**Data on elastic constant C13, elastic constant C11 and volume per atom for crystals that contain aluminium**

For 7 crystals that contain aluminium, the table reports elastic constant C13, elastic constant C11 and volume per atom. All entries come from PET-OMat-S calculations run in UPET 0.3.1.

```
crystal     structure  C13 (GPa)  C11 (GPa)  volume per atom (Å³)
Al4CoNi2Ag     P4/mmm     130.51     245.33                13.011
Al2Ni          I4/mmm     117.71     112.74                13.341
AlCu5AgSn         R3m      79.24     182.24                14.487
TiAlIr           P3m1      93.63     248.20                15.327
NbMn2AlS6          R3      16.81      65.12                18.197
ScAlAu         P6_3mc      65.14     205.65                18.550
BeAl2SiAs4      I-42m      48.92     112.70                21.466
```

Volume per atom and elastic constant C13 tend to move in opposite directions here: where the volume per atom is larger, the elastic constant C13 is usually lower. For TiAlIr (volume per atom 15.327 Å³, elastic constant C13 93.63 GPa) and AlCu5AgSn (volume per atom 14.487 Å³, elastic constant C13 79.24 GPa), the tendency fails: the larger volume per atom belongs to TiAlIr, yet its elastic constant C13 is higher. Among all entries, BeAl2SiAs4 shows the largest volume per atom (21.466 Å³) and Al4CoNi2Ag the smallest (13.011 Å³).